Calculated band gaps of crystals that contain sulfur

This table gives the band gaps of 8 crystals that contain sulfur. The figures were calculated, using LDA within GPAW 26.7.0. Structural relaxation was carried out earlier with PBEsol and not repeated for these calculations. We include the mean atomic mass for comparison, but it is derived from the formula rather than from the calculations.

\begin{tabular}{lrrr}
\hline
crystal & structure & mean atomic mass (u) & band gap (eV) \\
\hline
HfCu2HgS4 & I-42m & 79 & 0.6 \\
AlAgTeS & I2\_12\_12\_1 & 74 & 0.9 \\
PbS & P4\_2/mmc & 120 & 0.0 \\
SnS & P4\_2/mmc & 75 & 0.0 \\
GaCuS2 & P3m1 & 49 & 0.0 \\
Cr2HgS4 & spinel & 62 & 0.0 \\
Ag5PS4Cl2 & Amm2 & 64 & 1.2 \\
Ga2SeS & Pmn2\_1 & 63 & 1.5 \\
\hline
\end{tabular}

Sorting the crystals by band gap does not bring any clear order to the mean atomic mass. Calculations of this kind do not show whether all of these crystals can actually be made, and some of them exist only on paper.